# Table of work function and density of states near the Fermi level for films with (001) faces

The table below lists work function and density of states near the Fermi level for 10 films with (001) faces. All values were calculated with LDA in GPAW. I took structures that had already been relaxed with PBE.

| crystal | crystal structure | film | work function (eV) | DOS within 0.2 eV of the Fermi level (states/eV per atom) |
|---|---|---|---|---|
| Hf2Cd(001) | I4/mmm | 20.6 Å | 4.403 | 1.0 |
| Ti2PtRu2Si(001) | – | 7 Å, Pt at the surface | 4.625 | 0.7 |
| HfVGe(001) | I4/mmm | 14.4 Å | 3.496 | 0.7 |
| ScAg2(001) | I4/mmm | 17.9 Å | 4.763 | 0.7 |
| InP(001) | rock salt | 11.1 Å | 4.861 | 0.5 |
| NbPS(001) | Immm | 18.0 Å | 5.442 | 0.4 |
| VB(001) | Cmcm | 7.4 Å | 4.311 | 0.4 |
| Ta2NbC3(001) | Immm | 19.0 Å | 4.497 | 0.4 |
| TiSi2(001) | Cmcm | 8.9 Å | 4.680 | 0.4 |
| HfC(001) | rock salt | 11.6 Å | 4.576 | 0.2 |

For work function, NbPS(001) is at the top with 5.442 eV. HfVGe(001) is at the bottom with 3.496 eV. Sorting by work function doesn't bring the density of states near the Fermi level into any clear order.